Table 1 gives calculated values of maximum lasting d-shell moment and Sommerfeld coefficient for 8 crystals with the rock-salt structure. The calculations used PBEsol+DMFT and were run in w2dynamics 1.1.5 on the bands of Quantum ESPRESSO 7.5. Before these calculations, all structures had been relaxed with r2SCAN. The DMFT results are for the paramagnetic state at 600 K. The mean atomic mass requires no calculation beyond the formula of each crystal.

```
crystal	max. lasting moment of a d shell (μB)	mean atomic mass (u)	Sommerfeld coefficient γ (mJ/(K²·mol of atoms))
NbB	0.0	51.86	0.512
NbN	0.1	53.46	1.210
NiSi	0.0	43.39	1.408
PdTe	0.0	117.01	1.500
MoC	0.1	53.98	1.528
VC	0.1	31.48	1.554
NbS	0.2	62.48	2.583
MoP	0.3	63.46	3.980
```

Where the Sommerfeld coefficient is larger, the maximum lasting d-shell moment is usually larger as well. One exception concerns PdTe and NbN. Of the two, PdTe has the larger Sommerfeld coefficient, at 1.500 mJ/(K²·mol of atoms) compared with 1.210 mJ/(K²·mol of atoms). Its maximum lasting d-shell moment of 0.0 μB is nevertheless smaller than the 0.1 μB found for NbN. Of the crystals listed, MoP has the largest Sommerfeld coefficient, at 3.980 mJ/(K²·mol of atoms). The smallest Sommerfeld coefficient belongs to NbB, at 0.512 mJ/(K²·mol of atoms).